## Maximum zone-centre phonon frequency without LO shift, mean nearest-neighbour distance and minimum optical phonon frequency for a set of crystals of space group P-3m1

For each of 14 crystals of space group P-3m1, the table lists the maximum zone-centre phonon frequency without LO shift, mean nearest-neighbour distance and minimum optical phonon frequency. These are computed values, obtained with PET-OMat-S as implemented in UPET 0.3.1.

```
crystal	max. phonon at Γ, no LO shift (cm⁻¹)	mean nearest-neighbour distance (Å)	min. optical phonon at Γ (cm⁻¹)
InCuB2C2	1025.9	1.9529	-97
Au2Ge2Se5	176.1	2.7441	-71
Ti5VC4	665.7	2.0847	-47
GePb2	163.9	2.7811	19
BaSrIn4P4	272.4	2.7669	38
Ti4Sn2CN	612.7	2.3306	73
Mg2ZnN2	516.1	2.1407	82
MgBe2As2	450.1	2.4000	93
Gd2O3	459.0	2.3255	98
Lu2SeO2	468.5	2.3660	100
BaCaSi4	413.6	2.6733	101
Al3Pt2	343.6	2.5286	106
ScTiAl2O6	796.0	1.9230	125
ZrTi2N3	552.6	2.1705	145
```

- No crystal in the table exceeds the minimum optical phonon frequency of ZrTi2N3, which is 145 cm⁻¹, and none falls below that of InCuB2C2, which is -97 cm⁻¹.
- Sorting the crystals by minimum optical phonon frequency does not bring the mean nearest-neighbour distance into any recognisable order.
- The mean minimum optical phonon frequency is -24 cm⁻¹ for the 3 crystals that contain carbon and 76 cm⁻¹ for all others.

By convention, imaginary phonon frequencies are listed in the table as negative numbers. Any such entry indicates that the structure, as built here, is not stable.